**The Fermi velocity and density of states near the Fermi level of crystals of space group P6/mmm**

This table gives calculated Fermi velocity and density of states near the Fermi level for 8 crystals of space group P6/mmm. The method is LDA, and the program is Elk 10.4.9. Before these calculations, all structures were relaxed with a different method, PBEsol.

| crystal | mean Fermi velocity (×10⁵ m/s) | DOS within 0.2 eV of the Fermi level (states/eV per atom) |
|---|---|---|
| ThNi2 | 2.9 | 1.1 |
| Hf | 3.7 | 0.8 |
| ThCu2 | 4.1 | 0.7 |
| ThAu2 | 4.8 | 0.6 |
| Si2Sn | 10.9 | 0.6 |
| YGa2 | 6.4 | 0.4 |
| YB2 | 5.9 | 0.3 |
| NaHg2 | 9.5 | 0.3 |

Averaged over the 3 crystals that contain thorium, the density of states near the Fermi level is 0.8 states/eV per atom. For the remaining crystals it is 0.5 states/eV per atom. In general, the Fermi velocity is lower where the density of states near the Fermi level is higher, though not in every case. Si2Sn and YB2 go against the tendency. With 0.6 states/eV per atom against 0.3 states/eV per atom, the density of states near the Fermi level of Si2Sn is higher, while its Fermi velocity, 10.9 ×10⁵ m/s, is higher than that of YB2, 5.9 ×10⁵ m/s.